I calculated the work function and surface energy of 8 films with (001) faces with PBEsol, using VASP, and the values are collected in the table below.

| crystal | crystal structure | film | work function (eV) | surface energy (J/m²) |
|---|---|---|---|---|
| Ti6Al5Ga(001) | C2/m | 11.8 Å | 4.1 | 1.830 |
| CuAgAu2Sn2(001) | Immm | 20.3 Å | 4.6 | 0.786 |
| W3Mo2Si10(001) | C2/m | 14.8 Å | 5.1 | 2.446 |
| PdSb2(001) | C2/c | 12.0 Å | 4.5 | 0.792 |
| Ni3Pt2(001) | C2/m | 8.3 Å | 4.9 | 2.486 |
| ZrAs2(001) | Pnma | 18.0 Å | 4.3 | 1.472 |
| MgAl(001) | P2/m | 15.1 Å | 3.7 | 0.622 |
| NiRuGe2(001) | P2_1 | 9.5 Å | 4.6 | 2.147 |

I see a general trend: a larger work function usually comes with a higher surface energy. Compare CuAgAu2Sn2(001) with Ti6Al5Ga(001). The work function of CuAgAu2Sn2(001) is 4.6 eV, that of Ti6Al5Ga(001) 4.1 eV, but the surface energy of CuAgAu2Sn2(001), 0.786 J/m², is lower than that of Ti6Al5Ga(001), 1.830 J/m². W3Mo2Si10(001) comes out on top in work function at 5.1 eV, while MgAl(001) sits at the bottom with 3.7 eV.